Listed below are the defect formation energy and maximum gap near the Fermi level of 12 point defects in crystals that contain arsenic. All values were calculated with PBEsol in GPAW 26.7.0.

| crystal | crystal structure | defect | defect formation energy (eV) | max. gap near the Fermi level (eV) |
|---|---|---|---|---|
| BAsO4 | I-4 | B vacancy, cell of 29 atoms | 11.32 | 2.8 |
| GaAl3As4 | Cm | Ga vacancy, cell of 31 atoms | 3.69 | 1.1 |
| Al5InAs6 | P3m1 | In-on-Al antisite (site 4 of 5), cell of 48 atoms | 0.51 | 0.9 |
| Al4As3P | Amm2 | As interstitial, cell of 65 atoms | 3.15 | 0.8 |
| Al2AsP | R3m | P-on-Al antisite (next to 1 As and 3 P), cell of 28 atoms | 2.79 | 0.7 |
| Al2SbAs | R3m | H interstitial, cell of 29 atoms | 1.21 | 0.6 |
| Al10Sb5As4P | P1 | Al interstitial, cell of 41 atoms | 2.14 | 0.5 |
| AlInSbAs | P3m1 | Sb-on-In antisite, cell of 36 atoms | 1.45 | 0.3 |
| AlGaIn2As4 | Pmm2 | Al-on-Ga antisite, cell of 32 atoms | -0.26 | 0.3 |
| GaAs | Cmc2_1 | Ga vacancy, +1% biaxial strain in the (10-10) plane, cell of 31 atoms | 2.50 | 0.3 |
| In7As2P5 | Imm2 | P-on-As antisite, cell of 28 atoms | -0.04 | 0.2 |
| In3AsP2 | P3m1 | P-on-As antisite, cell of 24 atoms | -0.06 | 0.2 |

A larger maximum gap near the Fermi level mostly goes with a higher defect formation energy. The In-on-Al antisite in Al5InAs6 runs against this tendency: its maximum gap near the Fermi level is larger than that of the Ga vacancy in GaAs (0.9 eV vs. 0.3 eV), but its defect formation energy is lower (0.51 eV vs. 2.50 eV). The same holds for the Al-on-Ga antisite in AlGaIn2As4 and the P-on-As antisite in In7As2P5: although the maximum gap near the Fermi level of the Al-on-Ga antisite in AlGaIn2As4 (0.3 eV) is larger than that of the P-on-As antisite in In7As2P5 (0.2 eV), the defect formation energy of the Al-on-Ga antisite in AlGaIn2As4 (-0.26 eV) is lower than that of the P-on-As antisite in In7As2P5 (-0.04 eV). Energies are reported for neutral defects, taking the pure elements as the source and sink of atoms.